Here we consider 11 crystals of three elements and report their maximum zone-centre phonon frequency without LO shift, minimum optical phonon frequency, mean nearest-neighbour distance and formation energy, which were calculated at the HSE06 level with the unnamed plane-wave code.

| crystal | structure | max. phonon at Γ, no LO shift (cm⁻¹) | min. optical phonon at Γ (cm⁻¹) | mean nearest-neighbour distance (Å) | formation energy (eV/atom) |
|---|---|---|---|---|---|
| Ti2Pb2O5 | P4/mmm | 521 | -209.94 | 2.1277 | -2.07 |
| Y3AlO | Pm-3m | 416 | 155.46 | 2.5517 | -1.43 |
| SrPb3O4 | I4mm | 502 | 55.82 | 2.3087 | -1.41 |
| Ti3NbGe2 | I4mm | 385 | 119.80 | 2.6322 | -0.61 |
| Cu2SiS3 | Cmc2_1 | 573 | 64.99 | 2.1745 | -0.58 |
| TiV2C | Cmcm | 565 | 190.19 | 2.2020 | -0.52 |
| NbGaN2 | P3m1 | 634 | 100.29 | 1.9819 | -0.43 |
| Mo6As5P | P-62m | 376 | 148.34 | 2.4910 | -0.38 |
| V2Zn5Pt | C222 | 241 | 11.53 | 2.7041 | -0.22 |
| TaVGe | I4/mmm | 279 | 94.37 | 2.5402 | -0.16 |
| V2Zn5Al | C222 | 277 | 73.52 | 2.7008 | -0.11 |

Crystals with a larger mean nearest-neighbour distance tend to have a lower maximum zone-centre phonon frequency without LO shift. Among the departures from this tendency is Y3AlO. Its mean nearest-neighbour distance of 2.5517 Å exceeds the 2.4910 Å of Mo6As5P, whereas its maximum zone-centre phonon frequency without LO shift (416 cm⁻¹) is higher than the 376 cm⁻¹ found for Mo6As5P. A second exception concerns Ti3NbGe2 and TaVGe. Although Ti3NbGe2 has the larger mean nearest-neighbour distance (2.6322 Å against 2.5402 Å), its maximum zone-centre phonon frequency without LO shift is higher than that of TaVGe (385 cm⁻¹ against 279 cm⁻¹). For the 4 entries that contain vanadium, the mean maximum zone-centre phonon frequency without LO shift comes to 340 cm⁻¹. The other entries average 487 cm⁻¹. The table reports imaginary phonon frequencies as negative numbers. Wherever such a value appears, the structure is not stable in the form that was computed.